Surface energy and mean nearest-neighbour distance across films with (11-20) faces

For 14 films with (11-20) faces, the surface energy and mean nearest-neighbour distance below were calculated with PET-OMat-S in UPET.

```
crystal           crystal structure   film  surface energy (J/m²)  mean nearest-neighbour distance (Å)
Cs4PBr(11-20)                  R-3m  9.4 Å                  0.092                               3.4677
InBiSbAs(11-20)                 R3m  4.1 Å                  0.158                               2.7870
MnZnTe2(11-20)                  R3m  8.7 Å                  0.265                               2.6548
In5Sb3As2(11-20)                R3m  9.0 Å                  0.350                               2.7627
PtTeSe(11-20)                  P3m1  3.9 Å                  0.474                               2.4680
MgCd2AsP(11-20)                P3m1  8.4 Å                  0.498                               2.6361
MnFeSe2(11-20)                P-3m1  5.7 Å                  0.543                               2.3889
EuCuO2(11-20)                  R-3m  3.7 Å                  0.595                               1.8893
Sc2Al(11-20)               P6_3/mmc  9.8 Å                  1.195                               2.8985
ZnSnN2(11-20)                  P3m1  5.1 Å                  1.214                               1.9928
Fe2Ni2AsP(11-20)               R-3m  3.7 Å                  1.337                               2.2480
NiPd(11-20)                 WC type  4.1 Å                  1.665                               2.4543
TiSiC2(11-20)                  P3m1  6.4 Å                  1.872                               1.8840
TiCrC2(11-20)                  R-3m  7.3 Å                  2.514                               1.9874
```

Crystals with a higher surface energy mostly have a smaller mean nearest-neighbour distance. Sc2Al(11-20) runs against this: its surface energy is higher than that of PtTeSe(11-20) (1.195 J/m² against 0.474 J/m²), but its mean nearest-neighbour distance is larger (2.8985 Å against 2.4680 Å). NiPd(11-20) and EuCuO2(11-20) also deviate. The surface energy of NiPd(11-20) is higher (1.665 J/m² against 0.595 J/m²), but its mean nearest-neighbour distance, 2.4543 Å, is larger than the 1.8893 Å of EuCuO2(11-20). The mean nearest-neighbour distance of Sc2Al(11-20) is 2.8985 Å, that of ZnSnN2(11-20) 1.9928 Å, although their surface energy is nearly the same (1.195 J/m² against 1.214 J/m²). TiCrC2(11-20) has the highest surface energy in the table (2.514 J/m²), and Cs4PBr(11-20) has the lowest (0.092 J/m²).